The table lists the maximum zone-centre phonon frequency without LO shift and shear modulus of 18 crystals that contain carbon. All values were calculated with PET-OMat-S in UPET 0.3.1.

```
crystal,structure,"max. phonon at Γ, no LO shift (cm⁻¹)",shear modulus (GPa)
Sc3InC,Pm-3m,428.5,80
ScIn3C3,P-6m2,508.4,23
Zr5Si2C3,R-3m,589.8,95
Ge13C3,Cm,609.9,48
ScTaC2,P6_3/mmc,617.2,121
ZrMo2CN2,P3m1,630.8,76
Co2CS,Pmn2_1,636.0,49
Hf2VCN2,P3m1,640.0,158
HfW4C5,R-3m,678.0,146
Hf6C5N,C2/m,682.3,178
Nb5CN4,I4/m,692.9,117
Hf2V4C5,R-3m,735.2,91
MoSi2C3,P6_3mc,789.3,96
VInSnC,P3m1,806.4,14
Mo3Si3C5,Cm,826.2,102
NbSi4C5,R3m,843.1,98
VInC2,P6_3mc,872.2,41
Si2SnC5,P3m1,966.0,86
```

Knowing the shear modulus of a crystal in this table says little about its maximum zone-centre phonon frequency without LO shift. The highest shear modulus belongs to Hf6C5N (178 GPa), the lowest shear modulus to VInSnC (14 GPa).